### Volume per atom and band gap of crystals with the spinel structure

In the table, 10 crystals with the spinel structure are given with their volume per atom and band gap, which were obtained from PBEsol calculations in Quantum ESPRESSO.

| crystal | volume per atom (Å³) | band gap (eV) |
|---|---|---|
| MgGa2O4 | 10.445 | 3.30 |
| ZrSi2N4 | 9.971 | 3.03 |
| ZnIn2S4 | 21.116 | 1.28 |
| CaCo2O4 | 10.524 | 1.00 |
| CaCo2S4 | 17.722 | 0.83 |
| CaCo2Se4 | 20.719 | 0.55 |
| Mn2CoO4 | 9.490 | 0.00 |
| LiAu2F4 | 14.020 | 0.00 |
| LiNb2O4 | 10.970 | 0.00 |
| Cr2FeO4 | 10.114 | 0.00 |

In this table, volume per atom and band gap do not appear to be related in any clear way. Although the volume per atom is nearly the same for ZrSi2N4 (9.971 Å³) and Cr2FeO4 (10.114 Å³), their band gap is not: 3.03 eV for ZrSi2N4, 0.00 eV for Cr2FeO4.